## Formation energy, density and mean nearest-neighbour distance in crystals of space group Pmm2

The following table contains the formation energy, density and mean nearest-neighbour distance of 13 crystals of space group Pmm2. None of the values are measured. They were obtained from calculations with SevenNet-l3i5 in SevenNet. While the other quantities were calculated, the mean atomic mass is obtained simply from the formula.

| crystal | formation energy (eV/atom) | density (g/cm³) | mean atomic mass (u) | mean nearest-neighbour distance (Å) |
|---|---|---|---|---|
| Al2In2As3P | -0.38 | 4.359 | 67 | 2.50 |
| Si3GeO8 | -2.34 | 4.680 | 24 | 1.79 |
| Be2Cd2TeSe3 | -0.59 | 5.125 | 76 | 2.41 |
| ZrTi6TaSi8 | -0.51 | 5.287 | 49 | 2.62 |
| Zn3HgTe3S | -0.42 | 5.859 | 101 | 2.56 |
| SrHfTiSnO6 | -2.82 | 6.375 | 53 | 2.05 |
| Ta2NbPO10 | -2.29 | 6.424 | 46 | 1.83 |
| GeSn3O8 | -1.60 | 6.462 | 46 | 2.00 |
| BaTi2PbO6 | -2.70 | 6.711 | 54 | 2.04 |
| AlCuAg2 | -0.06 | 8.101 | 77 | 2.73 |
| GaCu6Sn | -0.05 | 8.775 | 71 | 2.60 |
| Hf2TiCrN4 | -1.40 | 9.990 | 64 | 2.14 |
| PtRu11 | 0.01 | 12.831 | 109 | 2.66 |

A higher formation energy usually goes together with a larger mean nearest-neighbour distance in this table. The comparison of Ta2NbPO10 with SrHfTiSnO6 runs against this pattern. Although Ta2NbPO10 has a higher formation energy (-2.29 eV/atom versus -2.82 eV/atom), its mean nearest-neighbour distance of 1.83 Å is smaller than that of SrHfTiSnO6 (2.05 Å).

Al2In2As3P also departs from the tendency. Its formation energy of -0.38 eV/atom is higher than the -0.51 eV/atom of ZrTi6TaSi8, yet its mean nearest-neighbour distance, 2.50 Å, is smaller than that of ZrTi6TaSi8, which is 2.62 Å. The largest mean nearest-neighbour distance in the table belongs to AlCuAg2 (2.73 Å), while Si3GeO8 has the smallest (1.79 Å).